## Data set of point defects in crystals that contain aluminium with maximum shift of a host atom, defect formation energy and outward shift of the neighbours

Listed below are the maximum shift of a host atom, defect formation energy and outward shift of the neighbours of 10 point defects in crystals that contain aluminium, as calculated with PBEsol in Quantum ESPRESSO 7.5.

| crystal | crystal structure | defect | max. shift of a host atom (Å) | defect formation energy (eV) | mean outward shift of neighbours (Å) |
|---|---|---|---|---|---|
| AlIn2PN2 | Cm | In vacancy (site 3 of 4), cell of 35 atoms | 1.11 | 3.9 | -0.187 |
| Al2GaN3 | P3m1 | Al vacancy (site 1 of 2), cell of 23 atoms | 0.23 | 9.3 | 0.227 |
| Sc2Al3GaN6 | Cm | Sc vacancy (site 1 of 2), cell of 35 atoms | 0.21 | 10.0 | 0.039 |
| LaAlO3 | R-3c | Al vacancy, cell of 39 atoms | 0.13 | 12.4 | 0.089 |
| V2AlC | P6_3/mmc | C-on-Al antisite, cell of 32 atoms | 0.13 | 4.2 | -0.062 |
| Al2Au | antifluorite | Au vacancy, cell of 23 atoms | 0.11 | 3.1 | -0.112 |
| AlMo3 | Pm-3n | Mo vacancy, cell of 31 atoms | 0.08 | 3.7 | -0.009 |
| NbAlRu2 | Heusler | Nb-on-Ru antisite, cell of 32 atoms | 0.05 | 2.2 | 0.040 |
| AlGa4InN6 | P3m1 | Al-on-Ga antisite (site 1 of 4), cell of 36 atoms | 0.05 | -1.7 | -0.047 |
| Ga3AlN4 | P-43m | Ga-on-Al antisite, cell of 32 atoms | 0.05 | 1.7 | 0.048 |

As a tendency, defect formation energy and maximum shift of a host atom rise together. Entries with a higher defect formation energy generally show a larger maximum shift of a host atom. For the Al vacancy in LaAlO3 and the In vacancy in AlIn2PN2 the tendency is reversed: defect formation energy 12.4 eV against 3.9 eV, maximum shift of a host atom 0.13 Å against 1.11 Å, so the Al vacancy in LaAlO3 has the higher defect formation energy but the smaller maximum shift of a host atom. For the defects, which are all neutral, energies are given relative to the pure elements as the source and sink of atoms.